### Crystals of space group Pc: minimum optical phonon frequency and shear modulus

For 10 crystals of space group Pc we compute the minimum optical phonon frequency and shear modulus with PET-OMat-S, using UPET 0.3.1, and collect the results in the table below.

```
crystal     min. optical phonon at Γ (cm⁻¹)  shear modulus (GPa)
Na2AlGaTe4                             25.6                    7
Li2AlGaTe4                             38.5                   14
AlGaAg2Te4                             27.6                   16
La2ZnAg2Sn                             40.8                   18
HfTiS4                                 77.6                   41
TaNbAsN                               111.2                   46
HfVO4                                 121.3                   92
Zn2SiGeN4                             127.3                  105
HfWN2O2                               114.4                  110
TaNbP2                                127.1                  112
```

As a rule, though not without exception, the crystals with the higher shear modulus also show the higher minimum optical phonon frequency. AlGaAg2Te4 and Li2AlGaTe4 depart from the trend. With a shear modulus of 16 GPa, AlGaAg2Te4 exceeds Li2AlGaTe4 (14 GPa), yet the minimum optical phonon frequency of AlGaAg2Te4, 27.6 cm⁻¹, is lower than that of Li2AlGaTe4, 38.5 cm⁻¹. If we separate the 3 crystals that contain gallium from the rest, their mean minimum optical phonon frequency is 30.6 cm⁻¹, against 102.8 cm⁻¹ for the remainder. These calculations leave open whether each of the crystals can actually be made, and some are known only on paper.